Calculated mean nearest-neighbour distance and density for crystals that contain zirconium

For 15 crystals that contain zirconium I computed the mean nearest-neighbour distance and density with PET-MAD-S 1.6 in UPET 0.3.1, and the results are collected in the table below. The mean atomic mass is included for reference and follows from the formula, not from any calculation.

| crystal | structure | mean nearest-neighbour distance (Å) | mean atomic mass (u) | density (g/cm³) |
|---|---|---|---|---|
| ZrTa2C3 | I4/mmm | 2.2345 | 81.5 | 11.55 |
| ZrWC2 | R-3m | 2.2326 | 74.8 | 10.78 |
| Zr4CoAu | I422 | 2.7829 | 103.5 | 8.68 |
| ZrMo3N4 | P-3m1 | 2.1919 | 54.4 | 8.55 |
| Zr5GaSn3 | P6_3/mcm | 2.8667 | 98.0 | 7.58 |
| Zr3HfSi2Ge2 | Pm | 2.6274 | 81.7 | 7.52 |
| ZrTe | WC type | 2.9317 | 109.4 | 7.45 |
| ZrV2 | cubic Laves | 2.7585 | 64.4 | 6.39 |
| Sr2ZrHfO6 | Amm2 | 2.1659 | 54.1 | 6.36 |
| Zr2SeS | Imm2 | 2.6909 | 73.4 | 6.35 |
| Ba4SrZr5O15 | Cmmm | 2.2624 | 53.3 | 6.02 |
| SrCaZrSnO6 | F-43m | 2.2026 | 43.4 | 5.29 |
| Sr2ZrO4 | I4/mmm | 2.1700 | 47.2 | 5.07 |
| ZrSi | P6_3/mmc | 2.6500 | 59.7 | 3.99 |
| ZrTiS4 | Pc | 2.4537 | 44.6 | 3.93 |

There is a general tendency for the density to be higher where the mean atomic mass is higher, with some exceptions. This does not hold for ZrTe and ZrWC2: the mean atomic mass of ZrTe is higher (109.4 u compared with 74.8 u), but its density is lower, 7.45 g/cm³ against 10.78 g/cm³. Even with heavier atoms, ZrTe is less dense than ZrWC2, because the atoms in ZrTe take up more room (24.387 Å³ per atom against 11.516 Å³). Density is mean atomic mass divided by volume per atom, so the volume difference is what decides it. Zr2SeS and ZrMo3N4 also go against the trend: Zr2SeS has the higher mean atomic mass (73.4 u against 54.4 u), yet its density is lower, at 6.35 g/cm³ compared with 8.55 g/cm³ for ZrMo3N4. The lower density of Zr2SeS is explained entirely by how much room its atoms take up. Its volume per atom is 19.197 Å³, against 10.568 Å³ for ZrMo3N4, and since density is mean atomic mass divided by that volume, this outweighs the heavier atoms of Zr2SeS. ZrTa2C3 and Zr3HfSi2Ge2 are close in mean atomic mass (81.5 u compared with 81.7 u) while their density values, 11.55 g/cm³ and 7.52 g/cm³, are well apart. The density is highest for ZrTa2C3, at 11.55 g/cm³, and lowest for ZrTiS4, at 3.93 g/cm³.

As with any calculation of this kind, it remains open whether all of these crystals can be made, and some of them exist only on paper.